### Calculated band gaps for crystals with the rock-salt structure

For this part of the report we calculated the band gaps of 9 crystals with the rock-salt structure using PBE+SOC in GPAW, and the results are collected in the table. All crystal structures come from an earlier relaxation with PBEsol. Unlike the other columns, the mean atomic mass is taken from the formula and not from the calculations.

| crystal | mean atomic mass (u) | band gap (eV) |
|---|---|---|
| SrO | 51.81 | 3.338 |
| NbN | 53.46 | 0.000 |
| YP | 59.94 | 0.000 |
| AgCl | 71.66 | 0.836 |
| CeO | 78.06 | 0.000 |
| SrSe | 83.30 | 2.041 |
| HfN | 96.25 | 0.000 |
| SrTe | 107.61 | 1.365 |
| BaSe | 108.15 | 1.725 |

On average, the band gap is 2.248 eV for the 3 crystals that contain strontium and 0.427 eV for the rest. We looked for a link between the mean atomic mass and the band gap, but in this table there is no clear one.